## Crystals that contain germanium: density and mean nearest-neighbour distance

For 12 crystals that contain germanium I ran SevenNet-0 calculations in SevenNet 0.13.0 to get the density and mean nearest-neighbour distance. The values are in the table. Unlike the other columns, the mean atomic mass is not computed but read off the formula.

```json
[
  {"crystal": "SiGe3O8", "structure": "Cmmm", "mean atomic mass (u)": 31, "density (g/cm³)": 5.57, "mean nearest-neighbour distance (Å)": 1.8470},
  {"crystal": "Sr2CrGeO6", "structure": "Fm-3m", "mean atomic mass (u)": 40, "density (g/cm³)": 5.64, "mean nearest-neighbour distance (Å)": 2.0797},
  {"crystal": "Cu2GeS3", "structure": "Cc", "mean atomic mass (u)": 49, "density (g/cm³)": 4.36, "mean nearest-neighbour distance (Å)": 2.2670},
  {"crystal": "Si2GeSn", "structure": "P3m1", "mean atomic mass (u)": 62, "density (g/cm³)": 4.19, "mean nearest-neighbour distance (Å)": 2.4678},
  {"crystal": "Si3GeSn2", "structure": "Imm2", "mean atomic mass (u)": 66, "density (g/cm³)": 4.29, "mean nearest-neighbour distance (Å)": 2.5038},
  {"crystal": "VW3Si7Ge", "structure": "Imm2", "mean atomic mass (u)": 73, "density (g/cm³)": 8.80, "mean nearest-neighbour distance (Å)": 2.5806},
  {"crystal": "TaGe", "structure": "P6_3/mmc", "mean atomic mass (u)": 127, "density (g/cm³)": 9.35, "mean nearest-neighbour distance (Å)": 2.5818},
  {"crystal": "LaCu2Ge2", "structure": "I4/mmm", "mean atomic mass (u)": 82, "density (g/cm³)": 7.44, "mean nearest-neighbour distance (Å)": 2.6349},
  {"crystal": "TaGe2", "structure": "P6_222", "mean atomic mass (u)": 109, "density (g/cm³)": 11.00, "mean nearest-neighbour distance (Å)": 2.6827},
  {"crystal": "ZrGe", "structure": "Pnma", "mean atomic mass (u)": 82, "density (g/cm³)": 7.07, "mean nearest-neighbour distance (Å)": 2.7463},
  {"crystal": "SiGe2", "structure": "P6_3/mmc", "mean atomic mass (u)": 58, "density (g/cm³)": 5.25, "mean nearest-neighbour distance (Å)": 2.7631},
  {"crystal": "Gd2SiGe", "structure": "Amm2", "mean atomic mass (u)": 104, "density (g/cm³)": 7.47, "mean nearest-neighbour distance (Å)": 2.8018}
]
```

On the whole the density goes up with the mean atomic mass, with some exceptions. I note Si2GeSn as an exception. Against SiGe3O8, it has the higher mean atomic mass (62 u against 31 u), while its density is lower (4.19 g/cm³ against 5.57 g/cm³).

Why is Si2GeSn less dense than SiGe3O8 despite the heavier atoms? Its volume per atom is larger: 24.496 Å³ compared with 9.288 Å³. That accounts for it. TaGe2 has the highest density in the table (11.00 g/cm³), and Si2GeSn has the lowest density (4.19 g/cm³).